For 10 crystals that contain silicon, I give the density, volume per atom and formation energy below. These are calculated values, obtained with r2SCAN as implemented in VASP. The column for mean atomic mass is derived from each formula, not computed.

<table>
<tr><th>crystal</th><th>structure</th><th>density (g/cm³)</th><th>mean atomic mass (u)</th><th>volume per atom (Å³)</th><th>formation energy (eV/atom)</th></tr>
<tr><td>NbCo6Si2Ge4</td><td>P-6m2</td><td>8.3</td><td>61</td><td>12.3</td><td>-0.24</td></tr>
<tr><td>ZrRu6Si6</td><td>P6/mmm</td><td>7.7</td><td>67</td><td>14.4</td><td>-0.44</td></tr>
<tr><td>Ni2PdPtSiGe3</td><td>Pm</td><td>9.5</td><td>83</td><td>14.5</td><td>-0.40</td></tr>
<tr><td>Pd6Si2Ge</td><td>P-62m</td><td>9.8</td><td>85</td><td>14.5</td><td>-0.61</td></tr>
<tr><td>TiTaSi3Ge</td><td>C222</td><td>7.3</td><td>64</td><td>14.6</td><td>-0.43</td></tr>
<tr><td>Pt4Si3Ge</td><td>Pm</td><td>12.6</td><td>117</td><td>15.4</td><td>-0.63</td></tr>
<tr><td>ZrHfSi4</td><td>P2/c</td><td>6.5</td><td>64</td><td>16.3</td><td>-0.50</td></tr>
<tr><td>ZrTiSiGe</td><td>Pmmm</td><td>5.8</td><td>60</td><td>17.1</td><td>-0.52</td></tr>
<tr><td>SiGeS4</td><td>I-4</td><td>2.7</td><td>38</td><td>23.2</td><td>-0.59</td></tr>
<tr><td>Si5Ge4Sn3</td><td>P31m</td><td>4.5</td><td>66</td><td>24.4</td><td>0.14</td></tr>
</table>

Where the density is higher, the volume per atom is usually smaller. Compare Pt4Si3Ge with ZrRu6Si6: Pt4Si3Ge has the higher density (12.6 g/cm³ versus 7.7 g/cm³), but a volume per atom (15.4 Å³) that is larger than that of ZrRu6Si6 (14.4 Å³). Density follows from mean atomic mass divided by volume per atom. For Pt4Si3Ge the mass, 117 u, exceeds that of ZrRu6Si6, 67 u, by more than its volume per atom exceeds that of ZrRu6Si6, so Pt4Si3Ge ends up the denser crystal. For volume per atom, the range runs from 12.3 Å³ for NbCo6Si2Ge4 up to 24.4 Å³ for Si5Ge4Sn3.